Calculated elastic constant C33, elastic constant C13 and bulk modulus for crystals of space group R3

This table holds calculated elastic constant C33, elastic constant C13 and bulk modulus for 10 crystals of space group R3. The calculations used CHGNet 0.3.0 and were run in the chgnet package.

\begin{tabular}{lrrr}
\hline
crystal & C33 (GPa) & C13 (GPa) & bulk modulus (GPa) \\
\hline
MgTi2NiO6 & 192 & 93.75 & 143.5 \\
TiAl2BiO6 & 184 & 60.50 & 105.9 \\
Li2NbBiO6 & 166 & 70.54 & 95.1 \\
Ti2FeNiO6 & 161 & 92.50 & 134.6 \\
NaTiAgWO6 & 157 & 62.09 & 99.8 \\
ZrFe2PbO6 & 129 & 72.69 & 108.7 \\
Fe3TeO6 & 114 & 82.14 & 110.3 \\
Mn2InBiO6 & 108 & 65.29 & 96.2 \\
AgSn2SbO6 & 102 & 52.73 & 76.3 \\
FeRuBi2O6 & 74 & 49.42 & 73.0 \\
\hline
\end{tabular}

The bulk modulus is highest for MgTi2NiO6 (143.5 GPa) and lowest for FeRuBi2O6 (73.0 GPa). Where the elastic constant C13 is higher, the bulk modulus is mostly higher too.

The tendency does not hold for Li2NbBiO6 and TiAl2BiO6. With 70.54 GPa against 60.50 GPa, Li2NbBiO6 has the higher elastic constant C13, but its bulk modulus, 95.1 GPa, is lower than that of TiAl2BiO6, 105.9 GPa. For the crystals that contain titanium, 4 in all, the mean bulk modulus comes to 121.0 GPa, against 93.3 GPa for the remaining ones.

The calculations here do not establish that each crystal can be made. A few of them exist only on paper.